Table of elastic constant C33, elastic constant C11, elastic constant C12 and volume per atom for crystals of space group P-42_1m

We now look at 10 crystals of space group P-42_1m. Their elastic constant C33, elastic constant C11, elastic constant C12 and volume per atom, as given below, come from SevenNet-l3i5 calculations carried out in SevenNet.

| crystal | C33 (GPa) | C11 (GPa) | C12 (GPa) | volume per atom (Å³) |
|---|---|---|---|---|
| Sr2CdSi2O7 | 100.85 | 121 | 71 | 15.367 |
| HfSnO4 | 377.35 | 239 | 166 | 12.688 |
| MgZnF4 | 178.26 | 118 | 81 | 11.757 |
| TiNbO4 | 361.13 | 247 | 180 | 11.545 |
| ZrGeO4 | 420.48 | 242 | 154 | 11.509 |
| HfVO4 | 349.28 | 266 | 184 | 11.487 |
| GeSnO4 | 434.52 | 231 | 133 | 11.155 |
| TiVO4 | 370.39 | 262 | 181 | 10.499 |
| AlGaTeO6 | 404.00 | 249 | 136 | 10.357 |
| SnSiO4 | 523.74 | 271 | 138 | 10.178 |

- Among these crystals, Sr2CdSi2O7 has the largest volume per atom, at 15.367 Å³, and SnSiO4 the smallest volume per atom, at 10.178 Å³.
- There is a general tendency for the elastic constant C11 to be lower in crystals whose volume per atom is larger.
- Compare TiNbO4 with GeSnO4. Although the volume per atom of TiNbO4 (11.545 Å³) is larger than that of GeSnO4 (11.155 Å³), the elastic constant C11 of TiNbO4 (247 GPa) is higher than that of GeSnO4 (231 GPa).
- HfVO4 and AlGaTeO6 form a further exception. The volume per atom of HfVO4 is larger (11.487 Å³ against 10.357 Å³ for AlGaTeO6), while the elastic constant C11 of HfVO4 is higher, with 266 GPa against 249 GPa.